Computed band gaps, crystals of space group I-42m

For 7 crystals of space group I-42m, band gaps were calculated with AM05, using SIESTA 5.4.2. The results are collected below. Before these calculations, the structures were relaxed with r2SCAN. The mean atomic mass needs no calculation, since it follows from each formula.

```
crystal     mean atomic mass (u)  band gap (eV)
LaYAl2O6                      38           3.59
In4GeSb2Se                   107           0.00
Ba6AlGaO10                    60           0.00
SrZrAl2O6                     33           2.78
CdCu2GeTe4                   103           0.00
SrAl2SnO6                     36           0.93
SrTiAl2O6                     29           1.38
```

In general, the mean atomic mass decreases as the band gap increases, though not in every case. Compare LaYAl2O6 and SrTiAl2O6. With 3.59 eV, the band gap of LaYAl2O6 is larger than the 1.38 eV of SrTiAl2O6, yet its mean atomic mass, 38 u, is higher than 29 u.

The calculations say nothing about whether all of these crystals can be prepared. A number of them are purely hypothetical so far.